For 9 boron-doped crystals that contain oxygen, the distance to the site's neighbours and change in volume per atom given below were calculated with MACE-MPA-0+D3(BJ), using MACE 0.3.16.

```
crystal    crystal structure                                                            defect  mean distance to neighbours (Å)  change in volume (%)
ZnSiO3                   R-3                                         B-doped, cell of 40 atoms                           2.0446                 0.556
GeO2                P4_2/mnm                                         B-doped, cell of 24 atoms                           1.9851                −0.219
SiO2                P4_2/mnm                                         B-doped, cell of 24 atoms                           1.9325                 1.141
MgSiO3                  Imm2                                         B-doped, cell of 30 atoms                           1.8286                −0.931
Si2N2O                Cmc2_1                                         B-doped, cell of 30 atoms                           1.5565                −3.444
ZrHfSi2O8              I-4m2                                         B-doped, cell of 48 atoms                           1.5033                −1.329
Li2Si2O5                Ccc2                                         B-doped, cell of 36 atoms                           1.4915                −1.745
SiGeO4                   I-4                                         B-doped, cell of 30 atoms                           1.4849                −5.339
HfSiO4                 I-4m2  B-doped, +1% biaxial strain in the (001) plane, cell of 24 atoms                           1.4743                −2.967
```

In general, the distance to the site's neighbours is larger where the change in volume per atom is larger. B-doped Li2Si2O5 departs from this tendency: its change in volume per atom is larger than that of B-doped Si2N2O (−1.745 % against −3.444 %), yet its distance to the site's neighbours is smaller (1.4915 Å against 1.5565 Å).